**Calculated minimum direct gap and volume per atom of crystals that contain silicon**

For 14 crystals that contain silicon, the minimum direct gap and volume per atom were calculated with PBE in GPAW 26.7.0 and are given in the table.

| crystal | minimum direct gap (eV) | volume per atom (Å³) |
|---|---|---|
| NaLiSi2 (C2/c) | 0.90 | 26.00 |
| HfSiO4 (C2) | 4.54 | 23.73 |
| Si7Sn (P-4m2) | 0.37 | 22.15 |
| Si3SnO8 (Fmm2) | 3.37 | 20.53 |
| ZrSi3O8 (P3) | 5.07 | 19.09 |
| Tl2SiF6 (Fm-3m) | 4.92 | 18.10 |
| Cd2SiO4 (I-42d) | 1.63 | 14.29 |
| CdSiGeSnO7 (P1) | 2.27 | 12.93 |
| Hf5SiN8 (R-3m) | 1.25 | 12.66 |
| ZnSiN2 (P2_1/c) | 3.18 | 11.18 |
| MgSiN2 (I-42d) | 3.70 | 10.86 |
| Zr2SiGeO8 (I-4) | 4.13 | 10.41 |
| Mg4SiGeO8 (C2/m) | 3.33 | 10.35 |
| Mg2ZrSiO6 (R3) | 4.74 | 10.27 |

In this table, volume per atom and minimum direct gap show no clear relation.